The following values of formation energy and lattice parameter c were obtained by calculation for 16 crystals with the wurtzite structure. All calculations used MACE-MPA-0 as implemented in MACE 0.3.16.

| crystal | formation energy (eV/atom) | c (Å) |
|---|---|---|
| SnC | 0.74 | 5.916 |
| WAs | 0.40 | 8.755 |
| BiP | 0.23 | 6.042 |
| SiSn | 0.14 | 6.961 |
| AgTe | 0.04 | 7.694 |
| InN | 0.03 | 5.788 |
| GeSn | 0.01 | 7.113 |
| InSb | -0.12 | 7.614 |
| WN | -0.16 | 6.770 |
| GaSb | -0.17 | 7.135 |
| InP | -0.23 | 6.925 |
| CdTe | -0.49 | 7.704 |
| ZnSe | -0.73 | 6.650 |
| NbN | -0.77 | 5.974 |
| MgTe | -0.91 | 7.513 |
| MgS | -1.43 | 6.482 |

Of all entries, SnC has the highest formation energy (0.74 eV/atom) and MgS the lowest (-1.43 eV/atom). In this table the lattice parameter c and the formation energy show no clear relation. The lattice parameter c of BiP is 6.042 Å and that of NbN is 5.974 Å, almost equal. Their formation energy, however, differs clearly: 0.23 eV/atom against -0.77 eV/atom. For the 3 entries that contain tin, the mean formation energy comes to 0.30 eV/atom. The rest of the table averages -0.33 eV/atom.